The table below lists the effective electron mass and minimum direct gap of 7 crystals that contain oxygen, calculated with PBE+D3 in CP2K. Prior to these calculations, all structures had been relaxed using r2SCAN. The column for mean atomic mass requires no calculation of the kind described above. It is determined by the formula.

| crystal | electron mass (mₑ) | mean atomic mass (u) | minimum direct gap (eV) |
|---|---|---|---|
| SrAl2SnO6 (I-42m) | 0.33 | 35.63 | 1.0 |
| CsRbO2 (Imm2) | 0.60 | 62.59 | 1.9 |
| SiGeO4 (P2_1/c) | 0.36 | 27.45 | 3.0 |
| MgZnAl4O8 (Cm) | 0.36 | 23.26 | 3.4 |
| K2CO3 (C2/c) | 0.60 | 23.03 | 4.1 |
| LaHO2 (P2_1/m) | 0.50 | 42.98 | 4.3 |
| K2TeOF4 (Cmcm) | 1.52 | 37.22 | 4.8 |

K2TeOF4 shows the largest minimum direct gap, 4.8 eV, whereas SrAl2SnO6 shows the smallest, 1.0 eV. In most cases, a crystal with a larger effective electron mass also has a larger minimum direct gap. CsRbO2 and MgZnAl4O8 run against this tendency. CsRbO2 has the larger effective electron mass of the two (0.60 mₑ against 0.36 mₑ), yet its minimum direct gap is smaller (1.9 eV against 3.4 eV). Not all of the crystals considered need be obtainable in practice. Calculations of this kind do not decide the matter, and some exist only on paper.